The table below gives calculated maximum zone-centre phonon frequency without LO shift, minimum optical phonon frequency and elastic constant C33 for 10 crystals of three elements, obtained with PET-MAD-S 1.6 as implemented in UPET 0.3.1. The mean atomic mass is not a calculated result. It follows directly from the chemical formula.

```
crystal,structure,"max. phonon at Γ, no LO shift (cm⁻¹)",min. optical phonon at Γ (cm⁻¹),mean atomic mass (u),C33 (GPa)
Si5Sn6C,P3m1,580,13,72.1,133
Li2MgSn,P6_3/mmc,361,23,39.2,61
K2PtSi2,P-3m1,664,23,65.9,236
Cd5TeS4,R3m,294,25,81.8,84
Bi2SeO2,I4/mmm,426,40,105.8,118
GeSn5C4,R3m,627,40,71.4,215
RbLuF4,R-3m,468,65,56.1,91
TaMoSi2,R-3m,369,71,83.3,212
Ta3V7C6,P-62m,627,96,60.7,434
SrMgSe2,R-3m,267,119,67.5,98
```

Ta3V7C6 has the highest elastic constant C33 of all entries, at 434 GPa. At the other end is Li2MgSn, with 61 GPa. Crystals with a higher maximum zone-centre phonon frequency without LO shift generally also have a higher elastic constant C33, although the pattern is not without exceptions. Li2MgSn and SrMgSe2 go against this tendency. The maximum zone-centre phonon frequency without LO shift of Li2MgSn is higher (361 cm⁻¹ compared with 267 cm⁻¹), but its elastic constant C33, at 61 GPa, is lower than the 98 GPa of SrMgSe2. RbLuF4 and TaMoSi2 also run against the trend. At 468 cm⁻¹, the maximum zone-centre phonon frequency without LO shift of RbLuF4 is higher than that of TaMoSi2, which is 369 cm⁻¹. Even so, RbLuF4 has the lower elastic constant C33: 91 GPa, compared with 212 GPa for TaMoSi2.